### Computed change in volume per atom, maximum gap near the Fermi level and substitution energy for point defects in crystals that contain sulfur

We calculated the change in volume per atom, maximum gap near the Fermi level and substitution energy of 11 point defects in crystals that contain sulfur with r2SCAN+D3(BJ) in VASP. The table collects the results.

\begin{tabular}{lrrrrr}
\hline
crystal & crystal structure & defect & change in volume (\%) & max. gap near the Fermi level (eV) & substitution energy (eV) \\
\hline
MoSeS & P-6m2 & Bi-doped, cell of 24 atoms & 5.30 & 0.296 & 5.536 \\
HfSnS4 & P3m1 & P-doped, cell of 24 atoms & -0.69 & 0.723 & 3.087 \\
ZrHf2Se4S2 & Cm & As-doped, cell of 27 atoms & -1.24 & 0.714 & 2.409 \\
Sn2SeS3 & P3m1 & As-doped, cell of 36 atoms & 0.10 & 0.290 & 2.159 \\
WSeS & P-3m1 & As-doped, cell of 24 atoms & -0.73 & 0.776 & 1.536 \\
W2SeS3 & P3m1 & Cl-doped, cell of 24 atoms & -0.72 & 0.538 & 0.963 \\
GaS & P6\_3/mmc & Se-doped, cell of 32 atoms & 0.85 & 1.871 & 0.346 \\
GeSeS & P3m1 & Sb-doped, cell of 27 atoms & 2.50 & 0.301 & 0.177 \\
HfSeS & P2\_1/m & Cl-doped, cell of 24 atoms & -0.20 & 1.139 & 0.092 \\
W3MoS8 & Pmm2 & Nb-doped, cell of 24 atoms & 0.35 & 0.535 & -0.865 \\
Mo2TeS3 & P3m1 & Nb-doped, cell of 24 atoms & 0.32 & 0.398 & -1.136 \\
\hline
\end{tabular}

The data show no clear connection between the substitution energy and the change in volume per atom. Of all entries, Bi-doped MoSeS has the highest substitution energy and Nb-doped Mo2TeS3 the lowest substitution energy, with 5.536 eV and -1.136 eV.

All defects are neutral. Their energies are given for exchange of atoms with the pure elements.